## A table of computed effective hole mass, mean nearest-neighbour distance and electron affinity for sheets that contain sulfur

We calculated the effective hole mass, mean nearest-neighbour distance and electron affinity of 13 sheets that contain sulfur with rev-vdW-DF2. The runs were done in VASP 6.6.1. The table below collects the results.

```
crystal,form,hole mass (mₑ),mean nearest-neighbour distance (Å),electron affinity (eV)
Ge6Sn2Se5S3,single layer,0.3,2.53,3.82
WS2,4 layers,0.7,2.42,4.26
WMoS4,2 layers,1.1,2.41,4.39
HfSeS,single layer,0.2,2.58,5.33
Hf3Se5S,single layer,0.2,2.61,5.17
MnSnP2S6,single layer,0.8,2.19,4.58
SnPS3,single layer,0.5,2.22,4.27
Ge4TeSeS2,single layer,0.4,2.52,3.51
Sn2SeS,2 layers,0.3,2.68,3.82
GeS,2 layers,1.4,2.44,3.67
CrPS4,single layer,1.1,2.11,5.19
ZnPS3,single layer,0.5,2.15,4.08
Sn3Se2S4,2 layers,0.4,2.62,5.51
```

The 6 crystals that contain selenium have a mean effective hole mass of 0.3 mₑ. The remaining crystals average 0.9 mₑ. In most cases, the crystals with a larger effective hole mass have a smaller mean nearest-neighbour distance. An exception appears for GeS and ZnPS3. Their effective hole masses are 1.4 mₑ and 0.5 mₑ, so the effective hole mass of GeS is larger. Their mean nearest-neighbour distances are 2.44 Å and 2.15 Å, so the mean nearest-neighbour distance of GeS is larger.